Here we look at 8 crystals that contain titanium. For each one, the table gives the shear modulus and volume per atom, calculated with SevenNet-0 using SevenNet.

```
crystal            shear modulus (GPa)  volume per atom (Å³)
HfTi2NbO8 (C222)                 30.17                  12.9
TiTaAl2 (Pmmm)                   25.45                  16.5
TiSiO4 (P2_1)                    22.26                  18.7
TiAl2BiO6 (R3)                   67.76                  10.7
TiCu (C2/m)                      21.55                  14.7
TiO2 (fluorite)                  95.82                   9.3
Na3TiCo2O6 (C2/m)                26.24                  10.8
TiSi2SnO8 (Pmmm)                105.34                   9.8
```

The volume per atom and the shear modulus tend to move in opposite directions: where the volume per atom is larger, the shear modulus is mostly lower. HfTi2NbO8 and Na3TiCo2O6 go against this. With 12.9 Å³, HfTi2NbO8 has the larger volume per atom (for Na3TiCo2O6 it is 10.8 Å³), but the shear modulus of HfTi2NbO8, 30.17 GPa, is higher than that of Na3TiCo2O6, 26.24 GPa. The volume per atom is almost equal for TiAl2BiO6 (10.7 Å³) and Na3TiCo2O6 (10.8 Å³). Their shear modulus, however, differs clearly, with 67.76 GPa for TiAl2BiO6 and 26.24 GPa for Na3TiCo2O6. The shear modulus runs from 21.55 GPa for TiCu up to 105.34 GPa for TiSi2SnO8.